## Change in volume per atom and substitution energy for a set of niobium-doped crystals

Table contents: change in volume per atom and substitution energy of 12 niobium-doped crystals, from PBEsol calculations performed with VASP 6.6.1.

| crystal | crystal structure | defect | change in volume (%) | substitution energy (eV) |
|---|---|---|---|---|
| Li2ZrWO6 | R3 | Nb-doped, cell of 40 atoms | 0.62 | 0.59 |
| MoO3 | ReO3 type | Nb-doped, cell of 32 atoms | 1.25 | -0.99 |
| Hf2Mo2C3 | R3m | Nb-doped, cell of 28 atoms | 0.77 | -0.45 |
| TaCuS3 | Pnma | Nb-doped, cell of 40 atoms | -0.11 | 0.07 |
| Hf3C2N | I4/mmm | Nb-doped, cell of 30 atoms | -0.58 | 1.34 |
| Zr2Hf2N3 | R3m | Nb-doped, cell of 28 atoms | -0.65 | 1.20 |
| ZrTiPb2O6 | P4mm | Nb-doped, cell of 40 atoms | -1.15 | 2.02 |
| BaSrTi2O6 | Amm2 | Nb-doped, cell of 40 atoms | 0.66 | 0.96 |
| ZnSnP2 | I-42d | Nb-doped, cell of 32 atoms | -0.62 | 0.80 |
| LaYTa2O8 | P2 | Nb-doped, cell of 24 atoms | -0.19 | 0.44 |
| TaSi2 | P6_422 | Nb-doped, cell of 27 atoms | 0.04 | -0.27 |
| VCoSi | I-4m2 | Nb-doped, −1% biaxial strain in the (001) plane, cell of 24 atoms | 1.00 | 0.04 |

- Among the listed crystals, substitution energy is highest for Nb-doped ZrTiPb2O6 (2.02 eV) and lowest for Nb-doped MoO3 (-0.99 eV).
- A larger change in volume per atom is mostly accompanied by a lower substitution energy.
- Compared with Nb-doped TaCuS3, Nb-doped BaSrTi2O6 has a larger change in volume per atom (0.66 % against -0.11 %), while its substitution energy is higher (0.96 eV against 0.07 eV).